### Computed gap between filled and empty levels and defect formation energy for point defects in crystals that contain aluminium

This table covers 9 point defects in crystals that contain aluminium. For each it gives gap between filled and empty levels and defect formation energy, as calculated with PBEsol using GPAW.

```
crystal     crystal structure                                                                                         defect  gap between filled and empty levels (eV)  defect formation energy (eV)
AlGa2InSb4               Pmm2  Sb vacancy (next to 2 Ga and 2 In), −1.6% biaxial strain in the (001) plane, cell of 31 atoms                                      0.00                           2.3
Al3Ga2As5                 R3m                                              As-on-Ga antisite (site 2 of 2), cell of 30 atoms                                      0.26                           2.0
AlGa4As5                  I-4                                                              Li interstitial, cell of 31 atoms                                      0.00                           0.3
Al2In2AsP3                 Pm                                                             P-on-As antisite, cell of 32 atoms                                      1.04                          −0.3
AlGaSbAs                  R3m                                                                   Al vacancy, cell of 27 atoms                                      0.00                           2.2
ZnAlInO4                 Imma                                                                   Zn vacancy, cell of 27 atoms                                      0.00                           6.1
Al3As2P                 I-4m2                                             As-on-Al antisite (next to 4 As), cell of 54 atoms                                      0.07                           2.3
AlInP2                  P-4m2                                                            In-on-Al antisite, cell of 32 atoms                                      1.50                           0.7
AlInO3                    R32                                                            Al-on-In antisite, cell of 40 atoms                                      2.47                          −3.3
```

The 4 crystals that contain gallium have a mean gap between filled and empty levels of 0.07 eV. The rest average 1.02 eV. The gap between filled and empty levels and the defect formation energy tend to run opposite. A larger gap between filled and empty levels usually comes with a lower defect formation energy. The As-on-Al antisite in Al3As2P and the Li interstitial in AlGa4As5 go against this. The gap between filled and empty levels of the As-on-Al antisite in Al3As2P is larger, 0.07 eV against 0.00 eV. Yet its defect formation energy is higher, 2.3 eV against 0.3 eV. Defect energies are for neutral defects. Atoms are taken from or given to the pure elements.